We calculated the isotopically pure lattice thermal conductivity at 300 K and mean nearest-neighbour distance of 12 crystals of space group P-43m with PET-OMat-S. The runs were done in UPET 0.3.1. The table shows the results. The mean atomic mass comes from the formula, not from the calculations.

| crystal | lattice thermal conductivity at 300 K, single isotopes (W/(m K)) | mean nearest-neighbour distance (Å) | mean atomic mass (u) |
|---|---|---|---|
| GaB3As4 | 63 | 2.1740 | 50.23 |
| Hf3SnO8 | 3 | 2.0721 | 65.18 |
| SiC7 | 246 | 1.6362 | 14.02 |
| Hf3TiO8 | 3 | 2.0026 | 59.28 |
| Ga4AsN3 | 25 | 2.0800 | 49.48 |
| Mg3ZnO4 | 40 | 1.9953 | 25.29 |
| Al3InAs4 | 24 | 2.5130 | 61.93 |
| Al4SbP3 | 30 | 2.4424 | 40.33 |
| Cd3HgTe4 | 2 | 2.8720 | 131.03 |
| Cd4Te3Se | 4 | 2.7763 | 113.93 |
| AlGa3P4 | 51 | 2.3818 | 45.01 |
| Ga3BAs4 | 26 | 2.2847 | 64.96 |

The largest value of the isotopically pure lattice thermal conductivity at 300 K is 246 W/(m K), for SiC7. The smallest is 2 W/(m K), for Cd3HgTe4. Crystals with a higher isotopically pure lattice thermal conductivity at 300 K mostly have a lower mean atomic mass. One exception is GaB3As4. It has a higher isotopically pure lattice thermal conductivity at 300 K than Al4SbP3 (63 W/(m K) against 30 W/(m K)), but a higher mean atomic mass (50.23 u against 40.33 u).